Calculated elastic constant C13, volume per atom and elastic constant C33 of crystals of four elements

For 10 crystals of four elements, elastic constant C13, volume per atom and elastic constant C33 were computed at the LDA level using VASP 6.6.1 and are summarized in the table.

| crystal | C13 (GPa) | volume per atom (Å³) | C33 (GPa) |
|---|---|---|---|
| ScAlInN3 (P3m1) | 109.8 | 10.5 | 459.1 |
| Sc2AlInO6 (R3) | 132.3 | 10.7 | 277.5 |
| ZrMoCN (P3m1) | 176.5 | 10.7 | 623.1 |
| Ba2TiRuO6 (P4/mmm) | 127.6 | 12.3 | 375.5 |
| Sr2HfTiO6 (P4mm) | 97.8 | 12.5 | 260.0 |
| BaSn2PbO6 (P4/mmm) | 99.2 | 13.5 | 314.5 |
| KAg2BN2 (I4/mmm) | 88.1 | 14.0 | 149.8 |
| CaNbSO2 (P4/mmm) | 40.7 | 15.2 | 240.7 |
| Ga5SbAs2P2 (I-4m2) | 53.8 | 22.1 | 117.7 |
| CsKCdSe2 (P-4m2) | 23.3 | 32.8 | 57.3 |

ZrMoCN has the highest elastic constant C33 in the table (623.1 GPa), and CsKCdSe2 has the lowest elastic constant C33 (57.3 GPa). A larger volume per atom is mostly accompanied by a lower elastic constant C33. Ba2TiRuO6 deviates from this trend: its volume per atom (12.3 Å³) exceeds that of Sc2AlInO6 (10.7 Å³), yet its elastic constant C33 (375.5 GPa) is higher than that of Sc2AlInO6 (277.5 GPa).